# Computed maximum zone-centre phonon frequency without LO shift and elastic constant C44 of selected crystals that contain strontium

Calculations with SevenNet-l3i5 in SevenNet 0.13.0 provided the maximum zone-centre phonon frequency without LO shift and elastic constant C44 of the 12 crystals that contain strontium in the table.

| crystal | structure | max. phonon at Γ, no LO shift (cm⁻¹) | C44 (GPa) |
|---|---|---|---|
| SrHg | CsCl type | 67.91 | 16 |
| Sr3Ga | Fm-3m | 102.28 | 2 |
| SrSn2Sb2 | P-3m1 | 123.87 | 9 |
| Sr5AlIn4 | P4/mmm | 143.46 | 20 |
| SrCaCu2S4 | P4/mmm | 267.51 | 19 |
| Sr2Li2SeSF2 | P4mm | 422.90 | 29 |
| Sr4ZrO6 | R-3c | 591.90 | 47 |
| SrHfO2F2 | R3m | 671.03 | 70 |
| Sr3NbAlO7 | I4mm | 705.88 | 65 |
| Sr2HfTiO6 | P4mm | 752.91 | 73 |
| BaSr2Ti3O9 | P-3m1 | 764.49 | 96 |
| Sr3HfNb2O9 | P-3m1 | 771.01 | 91 |

A higher elastic constant C44 is mostly accompanied by a higher maximum zone-centre phonon frequency without LO shift in this table. One deviation concerns SrHg and Sr3Ga: with 16 GPa against 2 GPa, SrHg has the higher elastic constant C44, yet its maximum zone-centre phonon frequency without LO shift, 67.91 cm⁻¹, is lower than the 102.28 cm⁻¹ of Sr3Ga.